**Crystals of four elements, calculated effective hole mass and minimum direct gap**

The following table contains calculated effective hole mass and minimum direct gap for 13 crystals of four elements. The calculations used PBE as implemented in CP2K 2026.2. These calculations used structures relaxed in advance with PBEsol. Unlike the other columns, the mean atomic mass is obtained directly from the formula and not from the calculations. Calculations of this kind do not establish whether all of these crystals can be synthesized, and some of them exist only hypothetically.

| crystal | hole mass (mₑ) | minimum direct gap (eV) | mean atomic mass (u) |
|---|---|---|---|
| Ba2ScTaO6 (P4/mmm) | 1.6 | 1.331 | 59.66 |
| LuY5Ta2O14 (C2/m) | 2.2 | 3.534 | 54.79 |
| Hf2SiGeO8 (Pmmm) | 2.3 | 1.571 | 48.81 |
| ScInSi2O7 (C2) | 2.4 | 3.639 | 29.81 |
| Sc2InB2N5 (R-3m) | 0.6 | 1.141 | 29.64 |
| HfSn2Pb3O9 (P4/mmm) | 1.6 | 2.404 | 78.77 |
| Nb2Sn2Pb4O13 (Imm2) | 1.1 | 1.909 | 69.52 |
| Y4AlGaAs6 (P3m1) | 0.2 | 0.564 | 75.16 |
| TaNb2VO10 (Pm) | 2.2 | 1.802 | 41.26 |
| Al2GaInP4 (P3m1) | 0.3 | 1.185 | 45.30 |
| Sr2NbInS6 (Pmm2) | 0.7 | 1.154 | 57.53 |
| Sr2TiPbO6 (P4mm) | 1.5 | 1.540 | 52.63 |
| ZrSi4GeN8 (Pm) | 1.3 | 2.676 | 27.73 |

Crystals with a larger minimum direct gap generally have a larger effective hole mass as well. ZrSi4GeN8 departs from this tendency: its minimum direct gap is larger than that of Hf2SiGeO8 (2.676 eV against 1.571 eV), yet its effective hole mass is smaller (1.3 mₑ against 2.3 mₑ). Another exception concerns Nb2Sn2Pb4O13 and Ba2ScTaO6. The minimum direct gap of Nb2Sn2Pb4O13, 1.909 eV, is larger than that of Ba2ScTaO6, 1.331 eV, yet the effective hole mass of Nb2Sn2Pb4O13, 1.1 mₑ, is smaller than that of Ba2ScTaO6, 1.6 mₑ. Among the crystals, the 8 that contain oxygen average 1.9 mₑ in effective hole mass, against 0.6 mₑ for the remainder. The largest and smallest values of the effective hole mass are those of ScInSi2O7 (2.4 mₑ) and Y4AlGaAs6 (0.2 mₑ).